**Table of crystals of space group P4/mmm with computed product of resistivity and mean free path, basal-plane phonon-limited resistivity at 300 K and Drude plasma energy**

We computed product of resistivity and mean free path, basal-plane phonon-limited resistivity at 300 K and Drude plasma energy with r2SCAN in the unnamed code for 13 crystals of space group P4/mmm, and the table gives the results.

```
crystal,resistivity × mean free path (×10⁻¹⁶ Ω m²),basal-plane phonon-limited resistivity at 300 K (μΩ cm),Drude plasma energy (eV)
TiTaRu2,10.831,37,4.50
Ta2CuW,9.486,36,4.78
Ti2InW,14.909,32,3.75
NbPtRh2,10.198,17,4.85
AgPt5,6.614,14,6.08
Pt3Rh,3.960,12,7.53
NbAu3,9.554,11,6.27
Al2CuIr,13.105,11,5.66
NbPtRu2,8.297,11,6.09
AlRh2W,13.941,9,5.36
Al3NiCu2,12.476,7,6.46
NbVMo2,6.397,5,7.95
CdPt,11.345,5,7.25
```

Averaged over the 3 crystals that contain tungsten, the basal-plane phonon-limited resistivity at 300 K is 26 μΩ cm, compared with 13 μΩ cm for the rest. The basal-plane phonon-limited resistivity at 300 K and the Drude plasma energy tend to move in opposite directions: where the basal-plane phonon-limited resistivity at 300 K is higher, the Drude plasma energy is mostly lower. Look at Pt3Rh and AlRh2W to see that the rule is not strict: Pt3Rh has a higher basal-plane phonon-limited resistivity at 300 K (12 μΩ cm against 9 μΩ cm), but a higher Drude plasma energy (7.53 eV against 5.36 eV).